### A table of minimum direct gaps for crystals that contain lead

Calculated minimum direct gaps are given for 9 crystals that contain lead, using MS2 as implemented in GPAW 26.7.0. Geometry relaxation had been carried out with rev-vdW-DF2 before these calculations. Mean atomic masses follow directly from the chemical formulae and were not computed.

\begin{tabular}{lrrr}
\hline
crystal & structure & minimum direct gap (eV) & mean atomic mass (u) \\
\hline
PbTiO3 & P4mm & 2.5 & 61 \\
PbZrO3 & P4mm & 2.6 & 69 \\
SnPbO3 & P4mm & 2.5 & 75 \\
GePbO2 & P4/nmm & 1.6 & 78 \\
HfPbO3 & P4mm & 2.6 & 87 \\
SnPbO2 & Cmc2\_1 & 1.6 & 89 \\
SiPbSbAs & R3m & 1.2 & 108 \\
PbO & P4/nmm & 2.3 & 112 \\
Pb4TeSeS2 & Pm & 0.5 & 137 \\
\hline
\end{tabular}

Where the minimum direct gap is larger, the mean atomic mass is usually lower. Compared with PbTiO3, HfPbO3 has a larger minimum direct gap (2.6 eV versus 2.5 eV) and yet a higher mean atomic mass (87 u versus 61 u).